## Computed maximum atomic spin moment and density across crystals that contain oxygen

Below are the maximum atomic spin moment and density of 19 crystals that contain oxygen. All values come from PBE calculations run in VASP. Calculations with PBE tend to give slightly larger volumes than measured, and hence slightly lower densities.

```
crystal       structure  max. spin moment of an atom (μB)  density (g/cm³)
Na4RhO4            I4/m                             1.577              3.4
CaNiSi2O6          C2/c                             1.622              3.7
VAsO4              Cmcm                             1.826              4.4
Mg2Zn2CdCuO6         Cm                             0.583              4.8
Mn3O4             F-43m                             4.278              4.9
NbVO4              Cmmm                             1.600              5.2
La4NiS6O         P6_3mc                             1.216              5.2
NbCrO4             Cmmm                             2.730              5.3
Y2TiMnO6         P2_1/m                             4.266              5.3
V2FeAuO7             C2                             3.921              5.3
BaSr3Mn4O12       P-6m2                             2.695              5.5
Ba2Mn2Sb2O     P6_3/mmc                             4.142              5.5
MnMoO4             Cmmm                             3.470              5.5
LaCoSO2            Pmm2                             0.368              5.7
La2VAlO6         P4/mmm                             1.630              6.5
CuWO4               P-1                             0.610              7.3
Ba2HfMnO6        P4/mmm                             2.784              7.4
FeWO4              P2/c                             3.571              7.5
TaOsP2O8            I-4                             3.288              7.6
```

Across these crystals, maximum atomic spin moment does not follow density in any obvious way. Ranked by density, TaOsP2O8 stands at the top with 7.6 g/cm³ and Na4RhO4 at the bottom with 3.4 g/cm³. For La4NiS6O and V2FeAuO7, the density is about the same (5.2 g/cm³, 5.3 g/cm³), while the maximum atomic spin moment differs clearly (1.216 μB, 3.921 μB).